For each of 20 crystals that contain cobalt, the degree of spin polarisation near the Fermi level and density were calculated with PBE using Quantum ESPRESSO and are given in the table below.

| crystal | structure | degree of spin polarisation (%) | density (g/cm³) |
|---|---|---|---|
| TaNbCoRu5 | Pmm2 | 7 | 12.1 |
| TiCoGe | P-62m | 12 | 7.2 |
| Al3Co | R-3m | 23 | 4.0 |
| Co3Ru | P-6m2 | 32 | 9.8 |
| ZnCo3N | Pm-3m | 37 | 8.1 |
| CoCu | P-3m1 | 40 | 8.9 |
| MnCoNiPd | Pmm2 | 56 | 9.0 |
| Al2Co3Cu3 | R-3m | 61 | 7.3 |
| InCoAgPd3 | P3m1 | 62 | 10.4 |
| AlCo2Ag | P-6m2 | 63 | 7.8 |
| Ga2Fe3Co3C | P4mm | 64 | 8.2 |
| Co2NiCu | P-6m2 | 66 | 8.9 |
| Cr2GaCo | Heusler | 67 | 7.5 |
| CoO | P4_2/mmc | 68 | 6.4 |
| Fe3Co2Pd | Cmmm | 71 | 8.7 |
| AlCoAg2 | Heusler | 71 | 8.3 |
| La2AlCoO6 | P4/mmm | 73 | 6.8 |
| CoPd | WC type | 75 | 10.2 |
| LaCoO3 | cubic perovskite | 79 | 7.2 |
| Ba2CoMoO6 | Fm-3m | 100 | 6.5 |

The data give no clear link between the density and the degree of spin polarisation near the Fermi level. Of all entries, TaNbCoRu5 has the highest density (12.1 g/cm³). The lowest belongs to Al3Co (4.0 g/cm³). Averaged over the 4 crystals that contain oxygen, the density is 6.7 g/cm³. Over the remaining crystals it is 8.5 g/cm³.